### Films that contain indium: calculated electron affinity and minimum direct gap

For 17 films that contain indium, the electron affinity and minimum direct gap were calculated with LDA in CP2K and are given in the table. The geometries used here come from an earlier relaxation with PBEsol.

```
crystal            crystal structure    film  electron affinity (eV)  minimum direct gap (eV)
AlIn2Sb2As(11-20)               P3m1   4.4 Å                     3.8                     1.49
InBP2(11-20)                     R3m   7.3 Å                     4.7                     0.74
GaInTeS(100)                  Pmn2_1   6.1 Å                     5.0                     0.44
GaInO3(0001)                     R-3   4.7 Å                     4.5                     1.35
InTe(101)                     I4/mcm   5.4 Å                     4.3                     0.48
InCuTe2(110)                   I-42d   4.4 Å                     4.1                     0.99
Al2In2As3P(010)                   Cm   6.2 Å                     4.9                     0.45
Sc2InN3(010)                    Immm   6.8 Å                     3.4                     1.30
GaInN2(010)                       Cm   5.0 Å                     5.1                     0.59
GaInSb2(11-20)                  P3m1   8.9 Å                     4.0                     1.09
Al3InN4(11-20)                  P3m1   4.8 Å                     4.4                     1.10
In2S3(0001)                     R-3c  11.7 Å                     6.2                     0.76
Al3In2As5(100)                  Imm2   4.1 Å                     3.8                     1.74
ScIn2Cu3O6(010)                 C2/m   4.9 Å                     4.3                     0.77
InSb(11-20)                 wurtzite   6.9 Å                     4.4                     1.02
In2AsN(11-20)                    R3m   7.7 Å                     4.6                     0.51
AlInSbAs(11-20)                 P3m1   4.3 Å                     3.8                     1.68
```

Among these crystals, the minimum direct gap is largest for Al3In2As5(100) (1.74 eV) and smallest for GaInTeS(100) (0.44 eV). As a tendency, the electron affinity and the minimum direct gap move in opposite directions. The tendency does not hold for GaInO3(0001) and InCuTe2(110). Although GaInO3(0001) has a larger electron affinity, 4.5 eV against 4.1 eV, its minimum direct gap of 1.35 eV is larger than the 0.99 eV of InCuTe2(110). The mean minimum direct gap is 1.32 eV for the 4 crystals that contain antimony and 0.86 eV for the others.